Values for density, formation energy and mean nearest-neighbour distance of 13 crystals that contain nickel come from OFR2 calculations run in VASP 6.6.1.

```
crystal         structure  density (g/cm³)  formation energy (eV/atom)  mean nearest-neighbour distance (Å)
Al2Ni              I4/mcm             4.62                     -0.4661                               2.4474
CoNiPdSi6            P3m1             5.31                     -0.3471                               2.3081
Ni3PtSi8            Pm-3m             5.98                     -0.3523                               2.3594
Nb2Al3Ni         P6_3/mmc             6.17                     -0.5476                               2.5565
CoNiIrSi6            P3m1             6.52                     -0.4442                               2.3135
BaNiCu2               R3m             6.71                     -0.0314                               2.5417
InNiSn       half-Heusler             8.39                     -0.2248                               2.6577
NiAuSn4            P4/mmm             9.07                     -0.1053                               2.7472
Fe2Co5Ni2Si        P4/mmm             9.13                      0.0889                               2.3794
MnNi6Sn             Fm-3m             9.31                     -0.1177                               2.5498
Ni3Sn          Cu3Au type             9.83                     -0.1782                               2.6013
Ni3Ru          Cu3Au type            10.30                      0.1598                               2.5092
BaNiIr2               R3m            10.88                     -0.1649                               2.6033
```

Where the density is higher, the formation energy is mostly higher as well. An exception: Ni3Sn has a higher density than BaNiCu2 (9.83 g/cm³, 6.71 g/cm³), and still its formation energy is lower (-0.1782 eV/atom, -0.0314 eV/atom).

Whether every crystal here can actually be made is not something these calculations tell you. Some are purely hypothetical.